This entry recorded the density and mean nearest-neighbour distance of 8 crystals of space group Pmm2. All values were calculated at the PBEsol level with GPAW 26.7.0.

| crystal | density (g/cm³) | mean nearest-neighbour distance (Å) |
|---|---|---|
| ZrTiTa2Si4 | 8.129 | 2.595 |
| ScCuTeO | 5.938 | 2.179 |
| Al4Co2RhRu | 7.225 | 2.483 |
| Li2HfTa | 8.331 | 2.790 |
| In2Ni6BiSb | 9.753 | 2.489 |
| Ti2TaMoSi4 | 6.829 | 2.606 |
| Ti3VSi8 | 4.243 | 2.482 |
| MgGeSeC | 4.316 | 2.145 |

- Crystals with a larger mean nearest-neighbour distance tended to have a higher density as well.
- Not every crystal followed this tendency. Ti2TaMoSi4, with a mean nearest-neighbour distance of 2.606 Å, had a larger mean nearest-neighbour distance than In2Ni6BiSb (2.489 Å), yet its density of 6.829 g/cm³ was lower than the 9.753 g/cm³ of In2Ni6BiSb.
- The largest mean nearest-neighbour distance was calculated for Li2HfTa, at 2.790 Å, and the smallest mean nearest-neighbour distance for MgGeSeC, at 2.145 Å.
- The mean nearest-neighbour distance was almost equal for Al4Co2RhRu (2.483 Å) and Ti3VSi8 (2.482 Å), whereas the density was distinctly different (7.225 g/cm³ and 4.243 g/cm³).